## Oxygen interstitials and their gap between filled and empty levels, defect formation energy and maximum shift of a host atom

We calculated the gap between filled and empty levels, defect formation energy and maximum shift of a host atom of 8 oxygen interstitials at the PBE level with VASP. The values are listed in the table below.

| crystal | crystal structure | defect | gap between filled and empty levels (eV) | defect formation energy (eV) | max. shift of a host atom (Å) |
|---|---|---|---|---|---|
| KCl | rock salt | O interstitial, cell of 33 atoms | 3.26 | 1.217 | 0.6 |
| Li16Nb2N8O | R-3 | O interstitial, cell of 28 atoms | 2.88 | −0.542 | 0.6 |
| ScNbO4 | Cmc2_1 | O interstitial, cell of 25 atoms | 2.66 | 0.406 | 0.4 |
| MgZn4O5 | Cm | O interstitial, cell of 31 atoms | 1.13 | 1.653 | 0.8 |
| In2O3 | Ia-3 | O interstitial, cell of 41 atoms | 0.56 | 1.692 | 0.5 |
| ZnGeAs2 | I-42d | O interstitial, cell of 33 atoms | 0.08 | −1.111 | 0.5 |
| Al2CuAgO4 | P-6m2 | O interstitial, cell of 33 atoms | 0.00 | 0.722 | 0.2 |
| SiO2 | P6_322 | O interstitial, cell of 37 atoms | 0.00 | 3.203 | 0.3 |

There is a broad tendency for the gap between filled and empty levels to increase with the maximum shift of a host atom: entries with a larger maximum shift of a host atom mostly show a larger gap between filled and empty levels. The trend does not hold for the O interstitial in MgZn4O5 and the O interstitial in KCl. The maximum shift of a host atom is larger for the O interstitial in MgZn4O5 (0.8 Å) than for the O interstitial in KCl (0.6 Å), but the gap between filled and empty levels of the O interstitial in MgZn4O5, 1.13 eV, is smaller than the 3.26 eV of the O interstitial in KCl. Only neutral defects were treated, with the pure elements taken as the source and sink of exchanged atoms.